This table collects calculated values for 7 crystals of space group I-42d. The properties shown are electronic permittivity, volume per atom and birefringence, and every value comes from r2SCAN calculations in the unnamed code.

```
crystal	electronic relative permittivity	volume per atom (Å³)	birefringence, extraordinary less ordinary index
NaGaS2	4.275	22.756	0.000
LiAlS2	3.997	19.797	0.032
SnS2	5.028	28.939	0.070
AlCuS2	5.999	18.358	-0.022
LiYS2	4.026	25.552	0.046
NaPN2	3.782	10.733	-0.015
Si2GeN4	4.676	10.095	0.002
```

In this table, a higher birefringence mostly comes with a larger volume per atom. We should read this as a tendency, since not every pair of crystals follows it. One exception is given by Si2GeN4 and AlCuS2, with values of birefringence of 0.002 and -0.022 and values of volume per atom of 10.095 Å³ and 18.358 Å³. Here the crystal with the higher birefringence, Si2GeN4, has the smaller volume per atom. Among these crystals, the volume per atom is largest for SnS2, where it reaches 28.939 Å³. It is smallest for Si2GeN4, at 10.095 Å³.